Table of ionisation energy, surface energy, electron affinity and minimum direct gap for films that contain caesium

Listed below are 7 films that contain caesium and their ionisation energy, surface energy, electron affinity and minimum direct gap, each computed in Quantum ESPRESSO with LDA.

| crystal | crystal structure | film | ionisation energy (eV) | surface energy (J/m²) | electron affinity (eV) | minimum direct gap (eV) |
|---|---|---|---|---|---|---|
| CsKO(110) | half-Heusler | 4.7 Å | 2.58 | 0.2 | 1.44 | 1.15 |
| Cs2GeCl6(111) | Fm-3m | 11.4 Å | 6.71 | 0.1 | 4.61 | 2.10 |
| CsICl2(11-20) | R-3m | 12.0 Å | 5.92 | 0.1 | 3.84 | 2.28 |
| Cs2TeCl6(111) | Fm-3m | 5.8 Å | 6.22 | 0.1 | 3.72 | 2.81 |
| CsPbBr3(010) | Pnma | 9.0 Å | 6.06 | 0.3 | 3.04 | 3.02 |
| Cs2NaScF6(110) | Fm-3m | 12.1 Å | 8.05 | 0.5 | 1.95 | 6.10 |
| Cs2ZrF6(10-10) | P-3m1 | 16.1 Å | 7.64 | 0.2 | 0.80 | 6.84 |

When the crystals are compared in pairs, the one with the higher ionisation energy usually also has the larger minimum direct gap. This does not hold for Cs2GeCl6(111) compared with CsPbBr3(010). With a higher ionisation energy, 6.71 eV versus 6.06 eV, Cs2GeCl6(111) nonetheless has a smaller minimum direct gap, 2.10 eV versus 3.02 eV. The mean minimum direct gap is 2.40 eV among the 3 crystals that contain chlorine and 4.28 eV among those that do not.